Calculations with r2SCAN in VASP 6.6.1 yield the lattice parameter a, density and density of states near the Fermi level for 10 crystals of space group Pmc2_1 that contain germanium. These values make up the table. The column of mean atomic masses is taken from the formulas rather than computed.

| crystal | mean atomic mass (u) | a (Å) | density (g/cm³) | DOS within 0.2 eV of the Fermi level (states/eV per atom) |
|---|---|---|---|---|
| PdPtSiGe | 101 | 3.59 | 10.7 | 0.235 |
| TiPtGe2 | 97 | 3.48 | 9.7 | 0.498 |
| CoNiGe2 | 66 | 3.39 | 8.4 | 0.286 |
| NiPdGe2 | 78 | 3.50 | 8.8 | 0.296 |
| CoPtSiGe | 89 | 3.45 | 10.6 | 0.201 |
| Ta2SiGe | 116 | 4.03 | 12.1 | 0.594 |
| PdRuGe2 | 88 | 3.24 | 9.5 | 0.141 |
| NiPdSiGe | 66 | 3.41 | 7.9 | 0.242 |
| Pt2SiGe | 123 | 3.66 | 12.9 | 0.224 |
| PdIrGe2 | 111 | 3.64 | 11.6 | 0.168 |

At 4.03 Å, the lattice parameter a of Ta2SiGe is the largest in the table. At the other end stands PdRuGe2, with 3.24 Å. The lattice parameter a and the mean atomic mass mostly rise together in this table. NiPdGe2 and CoPtSiGe form an exception. The lattice parameter a of NiPdGe2 (3.50 Å) is larger than that of CoPtSiGe (3.45 Å). Even so, the mean atomic mass of NiPdGe2 (78 u) is lower than that of CoPtSiGe (89 u). Calculations of this kind do not show whether all of these crystals can be made. Some of them exist only on paper.